Calculated maximum atomic spin moments of crystals that contain nickel

Here we have calculated the maximum atomic spin moments for 13 crystals that contain nickel, using WC as the method and SIESTA as the program, and collected the results in a table. It is important to know that the atomic positions and cell shapes came from an earlier relaxation with PBE. We should keep in mind that the mean atomic mass is fixed by the formula and is therefore not a calculated result.

```
crystal	max. spin moment of an atom (μB)	mean atomic mass (u)
MnNiTeSe (P3m1)	3.91	80.1
Rb3KNi2O4 (Amm2)	1.19	47.7
Fe3NiAg2Pt6 (C2/m)	3.30	134.4
FeNi3 (Pmmn)	2.87	58.0
Al2FeNi (Heusler)	0.33	42.1
FeNi2Pt3 (Pmmm)	3.09	126.4
Ni3Cu (Cu3Au type)	0.51	59.9
Fe2Ni5Pt3 (P4/mmm)	2.86	99.0
NiF3 (R-3c)	0.81	28.9
AlNi6Si (P4/mmm)	0.14	50.9
V3Co4NiSi4 (Pm)	0.91	46.6
CoNi6Pt (P4/mmm)	1.84	75.8
FeNiPt2 (P4/mmm)	3.20	126.2
```

If we sort the table by maximum atomic spin moment, MnNiTeSe comes out on top with 3.91 μB, and AlNi6Si sits at the bottom with 0.14 μB. As a rule of thumb for this table, a larger maximum atomic spin moment mostly comes with a higher mean atomic mass, even if not every pair of crystals follows it.

Not every pair follows the trend, however. MnNiTeSe has a larger maximum atomic spin moment than FeNi2Pt3, with 3.91 μB compared with 3.09 μB, but its mean atomic mass of 80.1 u is lower than the 126.4 u of FeNi2Pt3. Averaged over the 5 crystals that contain platinum, the maximum atomic spin moment is 2.86 μB. For all the other crystals, the average is 1.33 μB.